# Computed surface energy and mean nearest-neighbour distance for films with (100) faces

Below are surface energy and mean nearest-neighbour distance for 9 films with (100) faces. All numbers come from our own PET-OMAD-S calculations in UPET 0.3.1.

| crystal | crystal structure | film | surface energy (J/m²) | mean nearest-neighbour distance (Å) |
|---|---|---|---|---|
| TaMo(100) | Cmmm | 6.4 Å | 3.4 | 2.644 |
| Ag2Mo3(100) | C2/m | 6.8 Å | 2.7 | 2.505 |
| LaCo2SiGe(100) | I4mm | 6.0 Å | 1.7 | 2.396 |
| PdPt(100) | C2/m | 13.7 Å | 1.6 | 2.725 |
| Au3Pd(100) | I4/mmm | 4.1 Å | 1.4 | 2.750 |
| NaAlSi(100) | P4/nmm | 8.2 Å | 0.7 | 2.693 |
| BaLi2GeS4(100) | I-42m | 13.4 Å | 0.4 | 2.388 |
| HgGeSe2(100) | Pmn2_1 | 5.9 Å | 0.4 | 2.427 |
| Pb5SeS4(100) | I4/mmm | 4.2 Å | 0.3 | 2.727 |

In this table the surface energy and the mean nearest-neighbour distance show no clear relation. Au3Pd(100) has the largest mean nearest-neighbour distance in the table, at 2.750 Å, and BaLi2GeS4(100) the smallest, at 2.388 Å.